Crystals that contain silver: volume per atom and density of states near the Fermi level

Below are the volume per atom and density of states near the Fermi level of 8 crystals that contain silver. None of these numbers are measured. They come from RPBE calculations done in GPAW 26.7.0. The mean atomic mass in the table is not a calculated result. It follows directly from the formula.

```
crystal	structure	volume per atom (Å³)	DOS within 0.2 eV of the Fermi level (states/eV per atom)	mean atomic mass (u)
AgRe	CsCl type	16.09	0.99	147.0
AgMo	CsCl type	17.02	1.44	101.9
InAg2Au	P3m1	20.19	0.25	131.9
Cu2AgSn	P-6m2	19.18	0.45	88.4
LiAg2	P-3m1	17.76	0.30	74.2
TiAlAgRu	I-4m2	15.74	0.70	70.9
Co2AgSn	F-43m	15.70	1.32	86.1
Ag2AuSb	P3m1	21.15	0.37	133.6
```

AgMo has the highest density of states near the Fermi level, at 1.44 states/eV per atom, while InAg2Au has the lowest, at 0.25 states/eV per atom. On the whole, the density of states near the Fermi level goes down as the volume per atom goes up: where the volume per atom is larger, the density of states near the Fermi level is usually lower. An example that does not fit is AgMo against TiAlAgRu: 17.02 Å³ against 15.74 Å³ in volume per atom, but 1.44 states/eV per atom against 0.70 states/eV per atom in density of states near the Fermi level, so the density of states near the Fermi level of AgMo is higher. The volume per atom is almost identical for TiAlAgRu (15.74 Å³) and Co2AgSn (15.70 Å³), while the density of states near the Fermi level is quite different: 0.70 states/eV per atom against 1.32 states/eV per atom.